Mean nearest-neighbour distance and density in a set of crystals of space group I4mm

For 12 crystals of space group I4mm, the mean nearest-neighbour distance and density were obtained from MACE-MPA-0 calculations carried out with MACE 0.3.16, and the results are collected in the following table. Mean atomic masses are fixed by the chemical formula and therefore require no calculation.

| crystal | mean atomic mass (u) | mean nearest-neighbour distance (Å) | density (g/cm³) |
|---|---|---|---|
| Au3Pt3WMo | 182.0 | 2.807 | 18.061 |
| In4Tl4I3Br4Cl | 125.8 | 3.310 | 5.699 |
| TaSbSe5 | 99.7 | 2.525 | 3.495 |
| EuAl2GaPt | 94.1 | 2.643 | 7.802 |
| AlCoPt | 93.7 | 2.513 | 11.844 |
| Ba3HfTiO7 | 62.5 | 2.222 | 6.712 |
| CoPtRuSi6 | 58.2 | 2.382 | 6.560 |
| Ba3VRhO7 | 56.5 | 2.178 | 6.350 |
| HfZn3SnO7 | 50.4 | 1.996 | 6.415 |
| CoPdRuSi6 | 48.3 | 2.373 | 5.480 |
| CoNiRuSi6 | 43.0 | 2.348 | 5.170 |
| ZrTiN2O | 36.6 | 1.955 | 3.730 |

As a rule, those crystals whose mean atomic mass is higher also have a mean nearest-neighbour distance that is larger. Not every crystal fits. Ba3HfTiO7 has a higher mean atomic mass than CoPdRuSi6 (62.5 u against 48.3 u), but a smaller mean nearest-neighbour distance (2.222 Å against 2.373 Å). Ba3VRhO7 and CoNiRuSi6 also run against the tendency: the mean atomic mass is higher for Ba3VRhO7, at 56.5 u compared with 43.0 u, while the mean nearest-neighbour distance of Ba3VRhO7, 2.178 Å, is smaller than that of CoNiRuSi6, 2.348 Å. At the upper end of the range of mean nearest-neighbour distances stands In4Tl4I3Br4Cl with 3.310 Å, and at the lower end ZrTiN2O with 1.955 Å. A steady rise in the mean nearest-neighbour distance is seen down the group in the series CoNiRuSi6 2.348 Å, CoPdRuSi6 2.373 Å, CoPtRuSi6 2.382 Å.